### Calculated volume per atom, elastic constant C12 and elastic constant C13, crystals of space group R3m

The table lists the volume per atom, elastic constant C12 and elastic constant C13 of 16 crystals of space group R3m. All values were calculated with LDA in CP2K.

| crystal | volume per atom (Å³) | C12 (GPa) | C13 (GPa) |
|---|---|---|---|
| AlInCdO4 | 12.00 | 128.22 | 135 |
| MgSnN2 | 13.70 | 85.68 | 56 |
| MoSeS | 18.10 | 56.13 | 20 |
| GaBP2 | 15.36 | 54.08 | 53 |
| Mo2TeSeS2 | 19.29 | 52.87 | 21 |
| InBP2 | 17.55 | 50.43 | 65 |
| Hg2AsBr | 30.17 | 50.03 | 18 |
| InBAsP | 18.83 | 49.05 | 50 |
| Ga2AsP | 20.93 | 47.60 | 38 |
| Cd2TeSe | 30.48 | 39.13 | 35 |
| ZrTiPTe2 | 22.21 | 39.00 | 26 |
| GeSe | 21.33 | 30.04 | 35 |
| GeBi2Te2S2 | 26.79 | 28.16 | 30 |
| In2SeS | 26.62 | 26.24 | 17 |
| Al4TeSe2S | 24.55 | 24.97 | 11 |
| InSe | 28.21 | 23.80 | 15 |

At the two ends of the range of volume per atom stood Cd2TeSe with 30.48 Å³ and AlInCdO4 with 12.00 Å³. In most pairs of crystals, the one with the larger volume per atom had the lower elastic constant C12. Not every pair followed it. Hg2AsBr had a larger volume per atom than GeSe (30.17 Å³ against 21.33 Å³), but an elastic constant C12 of 50.03 GPa, which was higher than the 30.04 GPa of GeSe. The mean volume per atom was 17.25 Å³ for the 3 crystals that contain boron and 22.64 Å³ for the rest.

Volumes from LDA are usually slightly smaller than measured ones, which makes the densities slightly too high. These calculations did not show whether all of these crystals can be made, and some of them exist only on paper.